## Calculated Fermi velocity, formation energy and volume per atom for crystals of space group I4/mmm

The table lists 12 crystals of space group I4/mmm together with their Fermi velocity, formation energy and volume per atom, as calculated with LAK in VASP.

| crystal | mean Fermi velocity (×10⁵ m/s) | formation energy (eV/atom) | volume per atom (Å³) |
|---|---|---|---|
| Hf2Ag | 5.5 | −0.015 | 21.50 |
| Hf2Cu | 4.1 | −0.129 | 19.36 |
| HfAu2 | 3.6 | −0.480 | 19.13 |
| MgAu2 | 11.5 | −0.417 | 18.63 |
| AlAu2 | 12.6 | −0.173 | 17.20 |
| TaNbRu2 | 4.2 | −0.329 | 16.51 |
| TaAl3 | 3.5 | −0.370 | 15.88 |
| TiAl3 | 5.1 | −0.432 | 15.83 |
| Cr2In | 3.5 | 0.666 | 15.03 |
| VAl3 | 2.3 | −0.362 | 14.62 |
| Cr2Ga | 3.2 | 0.336 | 12.74 |
| Cr2Al | 3.1 | 0.224 | 12.70 |

AlAu2 comes out on top for Fermi velocity with 12.6 ×10⁵ m/s, while VAl3 sits at the bottom with 2.3 ×10⁵ m/s. As a rough rule here, the larger the volume per atom, the higher the Fermi velocity. Compare Hf2Cu with AlAu2. The volume per atom is larger for Hf2Cu (19.36 Å³ against 17.20 Å³), but the Fermi velocity of Hf2Cu is lower (4.1 ×10⁵ m/s against 12.6 ×10⁵ m/s). Here is the Fermi velocity along one group: Cr2Al 3.1 ×10⁵ m/s, Cr2Ga 3.2 ×10⁵ m/s, Cr2In 3.5 ×10⁵ m/s. It increases at every step. The 3 crystals that contain gold have a mean Fermi velocity of 9.2 ×10⁵ m/s, compared with 3.8 ×10⁵ m/s for the rest.